## Calculated volume per atom and maximum zone-centre phonon frequency without LO shift of crystals of three elements

I calculated the volume per atom and maximum zone-centre phonon frequency without LO shift of 11 crystals of three elements with PBE+D4, running VASP, and set out the values in the table below.

```
crystal   structure  volume per atom (Å³)  max. phonon at Γ, no LO shift (cm⁻¹)
In2TeSe         R3m                32.123                                   207
InAlSb2       P-4m2                31.830                                   311
In2SeS        P-6m2                27.598                                   273
Ga2SiTe        P3m1                25.322                                   379
RbLi2Sb     Heusler                24.867                                   224
BaAg2Se2     I4/mmm                24.275                                   165
Al2SeS        P-6m2                22.840                                   484
Al5AuS8       F-43m                18.116                                   482
Al5CuS8       F-43m                17.346                                   463
Li2CuSb     Heusler                15.298                                   361
AgHF2          R-3m                14.425                                  1462
```

The maximum zone-centre phonon frequency without LO shift ranges from 165 cm⁻¹ for BaAg2Se2 to 1462 cm⁻¹ for AgHF2. By and large, volume per atom and maximum zone-centre phonon frequency without LO shift run against each other in this table. Consider InAlSb2 and BaAg2Se2. The volume per atom is 31.830 Å³ for InAlSb2 and 24.275 Å³ for BaAg2Se2, so InAlSb2 has the larger volume per atom. Its maximum zone-centre phonon frequency without LO shift, however, is higher: 311 cm⁻¹, as against 165 cm⁻¹.